### Crystals that contain silicon, with calculated effective hole mass and effective electron mass

For 7 crystals that contain silicon, the effective hole mass and effective electron mass were calculated with revPBE in SIESTA 5.4.2 and collected in the table below.

| crystal | structure | hole mass (mₑ) | electron mass (mₑ) |
|---|---|---|---|
| Si2CO6 | C2 | 2.829 | 0.6 |
| CdSi2PbO7 | C2 | 1.899 | 0.4 |
| TiSi3O8 | P2/m | 1.713 | 1.1 |
| YZn2InSi2N6 | P1 | 1.432 | 0.3 |
| ZnInSiN3 | Cc | 0.826 | 0.2 |
| ZnSiN2 | P3m1 | 0.582 | 0.2 |
| SiC | zinc blende | 0.502 | 0.3 |

- The crystals with the larger effective electron mass generally also had the larger effective hole mass.
- Compared with ZnInSiN3, SiC had a larger effective electron mass, 0.3 mₑ against 0.2 mₑ, but a smaller effective hole mass, 0.502 mₑ against 0.826 mₑ, contrary to the tendency.
- Of the crystals listed, Si2CO6 had the largest effective hole mass, 2.829 mₑ, and SiC had the smallest effective hole mass, 0.502 mₑ.